Using SevenNet at the SevenNet-l3i5 level, we obtained the volume per atom and density of 9 crystals of space group P3m1 that contain phosphorus, as listed below. The mean atomic mass is not a calculated quantity but follows directly from the chemical formula.

```
crystal    volume per atom (Å³)  mean atomic mass (u)  density (g/cm³)
AlInBiP                    30.2                 95.44             5.25
Al6As5P                    23.0                 47.29             3.41
Al2InAsP2                  23.4                 50.94             3.62
GaInSbP                    28.4                 84.32             4.94
Ga2InAs2P                  24.6                 72.51             4.90
TaNbMo2P4                  15.4                 73.71             7.96
Ga2PN                      16.3                 46.11             4.71
AlGa5P6                    20.9                 46.79             3.72
AlBP2                      15.7                 24.93             2.63
```

Of all entries, AlInBiP has the largest volume per atom (30.2 Å³) and TaNbMo2P4 the smallest (15.4 Å³). Across the table, mean atomic mass and volume per atom broadly rise together. One departure from this trend involves TaNbMo2P4 and Al6As5P: although the mean atomic mass of TaNbMo2P4 is higher (73.71 u versus 47.29 u), its volume per atom, 15.4 Å³, is smaller than that of Al6As5P, 23.0 Å³. A mean volume per atom of 26.6 Å³ is found for the 4 crystals that contain indium, and one of 18.3 Å³ for all others. For Ga2InAs2P and TaNbMo2P4, the mean atomic mass is nearly identical (72.51 u, 73.71 u), while the volume per atom differs clearly (24.6 Å³, 15.4 Å³).